Crystals that contain indium: band gap, mean nearest-neighbour distance and density

Quantum ESPRESSO 7.5 calculations with WC give the band gap, mean nearest-neighbour distance and density of the 11 crystals that contain indium listed here. Unlike the other columns, the mean atomic mass is fixed by the formula alone.

| crystal | structure | band gap (eV) | mean nearest-neighbour distance (Å) | density (g/cm³) | mean atomic mass (u) |
|---|---|---|---|---|---|
| InHO2 | Pa-3 | 1.63 | 1.456 | 6.492 | 37.0 |
| ScInAg2 | Heusler | 0.00 | 2.895 | 8.343 | 93.9 |
| InO | I4/mmm | 0.54 | 2.191 | 6.017 | 65.4 |
| Al2InP3 | P3m1 | 1.16 | 2.395 | 3.270 | 43.6 |
| AlInAu6 | P4/mmm | 0.00 | 2.855 | 15.867 | 165.5 |
| Li2InAg | F-43m | 0.00 | 2.813 | 5.729 | 59.1 |
| InSb | wurtzite | 0.00 | 2.818 | 5.686 | 118.3 |
| Sc2GaInN4 | Cmmm | 0.53 | 2.189 | 6.132 | 41.3 |
| InTe | rock salt | 0.00 | 3.084 | 6.861 | 121.2 |
| AlInO3 | cubic perovskite | 0.00 | 1.993 | 6.314 | 38.0 |
| LuIn3 | Cu3Au type | 0.00 | 3.204 | 9.269 | 129.9 |

LuIn3 has the largest mean nearest-neighbour distance (3.204 Å), InHO2 the smallest (1.456 Å). A larger mean nearest-neighbour distance tends to go with a higher mean atomic mass. One departure: InTe exceeds AlInAu6 in mean nearest-neighbour distance (3.084 Å against 2.855 Å), while its mean atomic mass of 121.2 u is lower than the 165.5 u of AlInAu6. Similar mean nearest-neighbour distance (2.855 Å for AlInAu6, 2.813 Å for Li2InAg) does not imply similar mean atomic mass here: 165.5 u against 59.1 u.